The minimum direct gaps of crystals of three elements

For 9 crystals of three elements we have calculated the minimum direct gaps with HSE06@PBE, using GPAW, and the results are collected in the following table. The geometry of each crystal comes from an earlier relaxation with PBEsol, which is a different method from the one used here. Unlike the other columns, the mean atomic mass is not calculated but follows from the formula alone.

```
crystal   structure  minimum direct gap (eV)  mean atomic mass (u)
Na2ClF       P4/mmm                    7.142                    25
SrClF      P6_3/mmc                    7.114                    47
Ca2SiO4       P-3m1                    6.023                    25
Li5AgCl6      P-3m1                    5.062                    30
Cs2PdF6       Fm-3m                    4.613                    54
NbSbO4         Pnna                    3.945                    46
Cs4Au6S5       P31m                    3.161                   125
Tl2MoO6       P-31m                    2.735                    67
Y3Sn6N11       P4bm                    1.997                    57
```

- The minimum direct gap spans a range from 1.997 eV for Y3Sn6N11 up to 7.142 eV for Na2ClF.
- On the whole, the minimum direct gap is smaller where the mean atomic mass is higher. This is a tendency, not a strict law.
- Exceptions exist, and SrClF and Li5AgCl6 provide one. Although SrClF has the higher mean atomic mass of the two, 47 u against 30 u, its minimum direct gap of 7.114 eV is larger than that of Li5AgCl6, 5.062 eV.
- Averaged over the 3 crystals that contain chlorine, the minimum direct gap comes to 6.439 eV, compared with 3.746 eV for the rest.